Films that contain palladium and their surface energy and mean nearest-neighbour distance

The table below lists the surface energy and mean nearest-neighbour distance of 9 films that contain palladium, all calculated at the MEAM level with LAMMPS.

```
crystal	crystal structure	film	surface energy (J/m²)	mean nearest-neighbour distance (Å)
Co3Pd2(001)	C2/m	12.3 Å	2.19	2.542
Co2Pd(110)	I4/mmm	7.5 Å	2.14	2.450
CoPd(10-10)	R-3m	5.3 Å	2.00	2.548
Fe3Pd(111)	Cu3Au type	4.3 Å	1.97	2.541
Ni3Pd2(001)	Immm	19.9 Å	1.82	2.527
NiPd5(10-10)	P-3m1	7.2 Å	1.62	2.627
NiPd(11-20)	WC type	6.8 Å	1.58	2.495
Cu4Pd(010)	I4/m	7.3 Å	1.49	2.517
Ni3Pd(100)	Pmmn	8.3 Å	1.49	2.531
```

Knowing the mean nearest-neighbour distance of a crystal in this set would tell one little about its surface energy. At 2.627 Å, the mean nearest-neighbour distance of NiPd5(10-10) is the largest in the table, whereas that of Co2Pd(110), at 2.450 Å, is the smallest.